The values in the table were not taken from experiment but calculated with CHGNet 0.3.0 in the chgnet package: they gave the longitudinal speed of sound, bulk modulus and density of 8 crystals of 5 elements.

```json
[
  {"crystal": "CsYWMoO8", "structure": "P3m1", "longitudinal speed of sound (km/s)": 2.569, "bulk modulus (GPa)": 14, "density (g/cm³)": 3.81},
  {"crystal": "CsK2ScV2O8", "structure": "P-3m1", "longitudinal speed of sound (km/s)": 4.687, "bulk modulus (GPa)": 44, "density (g/cm³)": 3.40},
  {"crystal": "LiNbFeBiO6", "structure": "Pm", "longitudinal speed of sound (km/s)": 3.874, "bulk modulus (GPa)": 46, "density (g/cm³)": 5.31},
  {"crystal": "Ca2Fe2BrClO4", "structure": "Cm", "longitudinal speed of sound (km/s)": 4.567, "bulk modulus (GPa)": 49, "density (g/cm³)": 3.53},
  {"crystal": "Ba2Fe2Se2OF2", "structure": "I4/mmm", "longitudinal speed of sound (km/s)": 3.655, "bulk modulus (GPa)": 51, "density (g/cm³)": 5.50},
  {"crystal": "Ca6Ti2CoNiO12", "structure": "R32", "longitudinal speed of sound (km/s)": 6.487, "bulk modulus (GPa)": 104, "density (g/cm³)": 3.97},
  {"crystal": "TiZn2Ni2SiO8", "structure": "Imm2", "longitudinal speed of sound (km/s)": 6.364, "bulk modulus (GPa)": 146, "density (g/cm³)": 5.15},
  {"crystal": "TiZn3NiSiO8", "structure": "R3m", "longitudinal speed of sound (km/s)": 6.635, "bulk modulus (GPa)": 163, "density (g/cm³)": 5.17}
]
```

Crystals with a higher longitudinal speed of sound mostly had a higher bulk modulus as well, though the tendency was not strict. Comparing CsK2ScV2O8 with Ba2Fe2Se2OF2 gave a counterexample. The longitudinal speed of sound of CsK2ScV2O8, 4.687 km/s, was higher than that of Ba2Fe2Se2OF2, 3.655 km/s, whereas its bulk modulus, 44 GPa, was lower than the 51 GPa found for Ba2Fe2Se2OF2. Reading down the column, we found the highest longitudinal speed of sound for TiZn3NiSiO8 (6.635 km/s) and the lowest longitudinal speed of sound for CsYWMoO8 (2.569 km/s).